Comparing crystals that contain nickel by formation energy, density and mean nearest-neighbour distance

Below are 12 crystals that contain nickel with their formation energy, density and mean nearest-neighbour distance, as calculated in GPAW with PBEsol. The mean atomic mass in the table comes straight from the formula, not from the calculations.

| crystal | structure | formation energy (eV/atom) | mean atomic mass (u) | density (g/cm³) | mean nearest-neighbour distance (Å) |
|---|---|---|---|---|---|
| In2NiAu4Sn | Pmm2 | -0.0473 | 149.4 | 13.0 | 2.7265 |
| NiPt | P4/mmm | -0.0792 | 126.9 | 16.5 | 2.5974 |
| NiPtGe | I-4m2 | -0.3088 | 108.8 | 12.1 | 2.4478 |
| Al4NiPt3 | R3 | -0.9323 | 94.0 | 11.2 | 2.5105 |
| AlFeNi3Pd3 | P-4m2 | -0.2693 | 72.3 | 9.6 | 2.5757 |
| NiGe | P6/mmm | -0.2824 | 65.7 | 7.9 | 2.4283 |
| Zr2V3Ni | R-3m | -0.1493 | 65.7 | 7.0 | 2.6593 |
| FeNi | R-3m | 0.0102 | 57.3 | 8.7 | 2.4807 |
| Ni4N | P-43m | 0.1740 | 49.8 | 8.0 | 1.7347 |
| CaNi2P2 | I4/mmm | -0.9348 | 43.9 | 5.2 | 2.4015 |
| Al2CoNi | Cmmm | -0.6235 | 42.9 | 6.2 | 2.4630 |
| Ti2CoNiO6 | R3 | -2.1002 | 30.9 | 5.2 | 1.9078 |

Of all crystals in the table, In2NiAu4Sn has the largest mean nearest-neighbour distance (2.7265 Å) and Ni4N the smallest mean nearest-neighbour distance (1.7347 Å). On the whole, the mean nearest-neighbour distance and the mean atomic mass go up together: a larger mean nearest-neighbour distance tends to come with a higher mean atomic mass.

Zr2V3Ni and NiPtGe do not follow this. The mean nearest-neighbour distance of Zr2V3Ni is larger (2.6593 Å versus 2.4478 Å), but its mean atomic mass of 65.7 u is lower than the 108.8 u of NiPtGe. With a mean nearest-neighbour distance of 2.4478 Å for NiPtGe and 2.4630 Å for Al2CoNi, the two are almost equal there, yet the mean atomic mass is 108.8 u against 42.9 u. Calculations like these don't tell us whether all of these crystals can actually be made, and some of them exist only on paper.